# Table of formation energy, Fermi velocity and density for crystals that contain nickel

Using CP2K 2026.2 with LDA, I obtained the formation energy, Fermi velocity and density of 11 crystals that contain nickel, listed in the table below.

```
crystal     structure  formation energy (eV/atom)  mean Fermi velocity (×10⁵ m/s)  density (g/cm³)
GaNi3      Cu3Au type                     -0.3363                            2.40              9.6
NiSi             Pmmn                     -0.4846                            5.96              6.6
NiCu2          I4/mmm                      0.0242                            4.85              9.6
MgNiP    half-Heusler                     -0.3808                            5.83              4.5
NiHgO2           R-3m                     -0.7898                            3.13             10.3
NiTeSe           P3m1                     -0.2194                            5.61              7.7
MgNiBi   half-Heusler                     -0.1403                            6.80              8.4
NiSi        rock salt                      0.0318                            8.10              5.8
VNi2             Immm                     -0.2796                            3.67              8.8
Al2Ni       CdI2 type                     -0.3302                            6.45              4.8
MgNiAs   half-Heusler                     -0.3513                            5.93              5.7
```

NiSi (rock salt) has the highest Fermi velocity in the table, at 8.10 ×10⁵ m/s, while the lowest Fermi velocity, 2.40 ×10⁵ m/s, belongs to GaNi3. Looking at the Fermi velocities and densities together, a higher Fermi velocity is mostly accompanied by a lower density. The tendency does not hold for MgNiBi and MgNiP. The Fermi velocity of MgNiBi is higher (6.80 ×10⁵ m/s, against 5.83 ×10⁵ m/s for MgNiP). Its density is higher (8.4 g/cm³, against 4.5 g/cm³).